## Calculated change in volume per atom and distance to the site's neighbours of point defects in crystals that contain ruthenium

This table gives change in volume per atom and distance to the site's neighbours for 19 point defects in crystals that contain ruthenium. None of these values are measured. They come from MACE-MPA-0 calculations carried out in MACE 0.3.16.

```
crystal      crystal structure                                         defect  change in volume (%)  mean distance to neighbours (Å)
PtRu5                     Pmmn                                         10% Ni                  -1.3                             2.68
Ru6WMo                   P-6m2                     Co-doped, cell of 24 atoms                  -1.1                             2.71
ScZrNi3Ru3               P-4m2                                       8.33% Fe                  -0.5                             2.74
SrRu2PbO6                 Imm2                                        4.17% N                   0.1                             1.82
CoRu2Sn                Heusler                     Mn-doped, cell of 32 atoms                   0.1                             2.66
Al4RhRu3                 Im-3m                     Pt-doped, cell of 32 atoms                   0.1                             2.65
RuAs2                     Pnnm                     Rh-doped, cell of 24 atoms                   0.2                             2.49
Nb3Ru                   P4/mmm                     Sc-doped, cell of 32 atoms                   0.2                             2.84
Al6Ni3PtRu2             P4/mmm                                       4.17% Ge                   0.3                             2.79
Ru                         fcc                     Pt-doped, cell of 27 atoms                   0.3                             2.75
CoNiPtRu                  P4mm                                         25% Cu                   0.4                             2.64
Al3CoNiRu                 P3m1                                         25% Pd                   0.5                             2.58
LaRu3Si2                P6/mmm                                         25% Ga                   0.8                             2.53
Al2CoRu                   R-3m                     Zn-doped, cell of 32 atoms                   1.2                             2.75
ThRu2                 I4_1/amd  25% Ba, +1% biaxial strain in the (001) plane                   1.6                             3.27
Al4CuRu                   R-3m                     Pb-doped, cell of 24 atoms                   2.3                             2.70
Fe2Ni3PdRu2               P4mm                                       16.7% Ag                   3.0                             2.68
IrRuO4                 P-42_1m                     Bi-doped, cell of 24 atoms                   4.8                             2.20
AlRu                 CsCl type                                       12.5% Gd                   5.9                             2.85
```

For this set of crystals, the distance to the site's neighbours does not follow the change in volume per atom in any obvious way. The change in volume per atom ranges from -1.3 % for PtRu5 with 10% Ni to 5.9 % for AlRu with 12.5% Gd.